Below are density and formation energy of 6 crystals that contain sulfur. All values were calculated with r2SCAN+rVV10 using VASP 6.6.1.

| crystal | structure | density (g/cm³) | formation energy (eV/atom) |
|---|---|---|---|
| Sn4TeS7 | R3m | 4.8 | -0.20 |
| Sn8Te3Se4S | Pm | 6.0 | -0.39 |
| LiYS2 | R-3m | 3.3 | -2.19 |
| MoSnS4 | P-6m2 | 4.7 | -0.57 |
| Sn6S | P-31c | 6.9 | 0.03 |
| CdS | WC type | 5.8 | -0.54 |

- The density ranges from 3.3 g/cm³ for LiYS2 to 6.9 g/cm³ for Sn6S.
- The density and the formation energy tend to increase together across the table.
- Counterexample: Sn8Te3Se4S, density 6.0 g/cm³, formation energy -0.39 eV/atom, against Sn4TeS7, density 4.8 g/cm³, formation energy -0.20 eV/atom. The density is higher for Sn8Te3Se4S, the formation energy lower.